Below you will find maximum atomic spin moment and gap between filled and empty levels of 6 point defects in crystals that contain oxygen. The numbers come from TPSSh calculations run in VASP. All structures used here come from an earlier relaxation with r2SCAN.

| crystal | crystal structure | defect | max. spin moment of an atom (μB) | gap between filled and empty levels (eV) |
|---|---|---|---|---|
| V2O5 | Pmmn | Ge-doped, cell of 28 atoms | 0.73 | 2.3 |
| ZrO2 | P4_2/nmc | W-doped, cell of 24 atoms | 1.53 | 1.9 |
| La2MgMnO6 | R-3 | Cu-doped, cell of 40 atoms | 2.77 | 0.0 |
| SrTiO3 | I4/mcm | Lu-doped, cell of 40 atoms | 0.08 | 0.0 |
| MgMoO4 | P2/c | 6.25% P | 0.76 | 1.1 |
| CaV2O6 | C2/m | Sn-doped, cell of 27 atoms | 0.74 | 1.9 |

The largest maximum atomic spin moment in the table belongs to Cu-doped La2MgMnO6, at 2.77 μB, and the smallest to Lu-doped SrTiO3, at 0.08 μB. Knowing the maximum atomic spin moment of a crystal here tells you little about its gap between filled and empty levels.